**Crystals that contain oxygen and their calculated net spin moment per atom and band gap on the k-point mesh**

Listed here are 10 crystals that contain oxygen together with their net spin moment per atom and band gap on the k-point mesh, which were computed with r2SCAN using VASP 6.6.1. The geometries were taken from an earlier relaxation with PBE+U. Gaps under 0.1 eV are given as zero. The mean atomic mass is fixed by the formula of each crystal and is therefore not a calculated quantity.

```json
[
  {"crystal": "CaCo2Ge2O8 (Cc)", "net moment per atom (μB)": 0.61, "mean atomic mass (u)": 33.2, "gap on the k-point mesh (eV)": 0.8},
  {"crystal": "MgZn3Ni3O8 (R-3m)", "net moment per atom (μB)": 0.27, "mean atomic mass (u)": 35.0, "gap on the k-point mesh (eV)": 0.0},
  {"crystal": "CaCo3O4 (P4_2mc)", "net moment per atom (μB)": 0.00, "mean atomic mass (u)": 35.1, "gap on the k-point mesh (eV)": 0.0},
  {"crystal": "V2ZnCdO7 (Ima2)", "net moment per atom (μB)": 0.00, "mean atomic mass (u)": 35.6, "gap on the k-point mesh (eV)": 1.7},
  {"crystal": "SrMn4CrO7 (Cmc2_1)", "net moment per atom (μB)": 0.17, "mean atomic mass (u)": 36.3, "gap on the k-point mesh (eV)": 0.0},
  {"crystal": "LiLuCr2O6 (Pmn2_1)", "net moment per atom (μB)": 0.40, "mean atomic mass (u)": 38.2, "gap on the k-point mesh (eV)": 0.1},
  {"crystal": "CsSrVO4 (P2_12_12_1)", "net moment per atom (μB)": 0.00, "mean atomic mass (u)": 47.9, "gap on the k-point mesh (eV)": 4.0},
  {"crystal": "Cs4K2Mn2O7 (P2_1/c)", "net moment per atom (μB)": 0.40, "mean atomic mass (u)": 55.4, "gap on the k-point mesh (eV)": 0.1},
  {"crystal": "BaLu2V2O7 (Imm2)", "net moment per atom (μB)": 0.33, "mean atomic mass (u)": 58.4, "gap on the k-point mesh (eV)": 0.0},
  {"crystal": "Ni2Pb3O8 (C2)", "net moment per atom (μB)": 0.00, "mean atomic mass (u)": 66.7, "gap on the k-point mesh (eV)": 0.0}
]
```

Across these entries, the mean atomic mass does not follow the net spin moment per atom in any recognizable way.